## Notes on work function and density of states near the Fermi level in films with (110) faces

Table of work function and density of states near the Fermi level, calculated with LDA in VASP, covering 7 films with (110) faces. Structures were relaxed beforehand with PBE.

\begin{tabular}{lrrrr}
\hline
crystal & crystal structure & film & work function (eV) & DOS within 0.2 eV of the Fermi level (states/eV per atom) \\
\hline
InSe(110) & rock salt & 8.4 Å & 4.592 & 0.21 \\
Al2NiCu(110) & P4/mmm & 8.2 Å & 4.849 & 0.42 \\
PdSe2(110) & Pa-3 & 4.4 Å & 5.198 & 0.63 \\
IrO2(110) & rutile & 16.0 Å & 6.439 & 0.63 \\
FeCo(110) & CsCl type & 12.1 Å & 5.144 & 0.83 \\
Ti2Nb5(110) & C2/m & 13.5 Å & 4.374 & 1.56 \\
IrRu(110) & P4/mmm & 3.8 Å & 5.625 & 1.89 \\
\hline
\end{tabular}

The largest work function in the table is that of IrO2(110) (6.439 eV), the smallest that of Ti2Nb5(110) (4.374 eV). Between the density of states near the Fermi level and the work function there is no clear connection in this set.